Calculations with SevenNet-l3i5 in SevenNet gave the elastic constant C33, minimum optical phonon frequency, elastic constant C11 and density of 19 crystals of space group P-3m1 that contain tin, which are listed in the table.

\begin{tabular}{lrrrr}
\hline
crystal & C33 (GPa) & min. optical phonon at Γ (cm⁻¹) & C11 (GPa) & density (g/cm³) \\
\hline
SrSn2Sb2 & 22 & 47.21 & 33.5 & 5.6 \\
SnPb2TeSe2 & 60 & 27.15 & 71.0 & 7.3 \\
Ge2SnTeSe2 & 76 & -75.77 & 87.3 & 5.9 \\
Ge2SnS3 & 79 & -109.47 & 95.7 & 4.6 \\
Zn2SnTeSe2 & 81 & -70.84 & 74.7 & 6.3 \\
CdSn2S3 & 83 & -26.48 & 80.1 & 5.2 \\
CuAu5Sn6 & 88 & 21.69 & 88.5 & 10.5 \\
In2NiPdSn4 & 91 & 33.52 & 64.3 & 7.5 \\
CuPd5Sn6 & 124 & 37.83 & 103.0 & 8.8 \\
ZnNiSn2 & 130 & 88.40 & 88.0 & 7.5 \\
CoCu3Sn4 & 134 & 58.65 & 105.2 & 8.1 \\
Ni5CuSn6 & 144 & 48.55 & 133.4 & 8.4 \\
Al2SnC2 & 155 & -148.51 & 239.3 & 4.8 \\
Ti2SnPb3O9 & 191 & -87.01 & 238.8 & 8.2 \\
Ce2SnO6 & 226 & 78.54 & 255.2 & 7.1 \\
Ba2SrSn3O9 & 255 & -90.98 & 258.4 & 6.6 \\
Ba3HfSn2O9 & 269 & 92.57 & 268.9 & 7.3 \\
Ba3TiSn2O9 & 278 & 90.78 & 273.0 & 6.6 \\
Cu2SiSnO4 & 378 & 50.70 & 151.3 & 5.6 \\
\hline
\end{tabular}

The elastic constant C11 mostly rose with the elastic constant C33 across the table. In2NiPdSn4 and Ge2SnTeSe2 went against this tendency. In2NiPdSn4 had the higher elastic constant C33 (91 GPa against 76 GPa), yet its elastic constant C11 (64.3 GPa) was lower than that of Ge2SnTeSe2 (87.3 GPa). The 3 crystals that contain barium had a mean elastic constant C11 of 266.8 GPa. The others had a mean of 119.3 GPa. The table gave phonon frequencies in which negative values represented imaginary modes. These modes indicated an unstable structure in the form considered. These calculations did not show whether all of these crystals can be made, and some exist only on paper.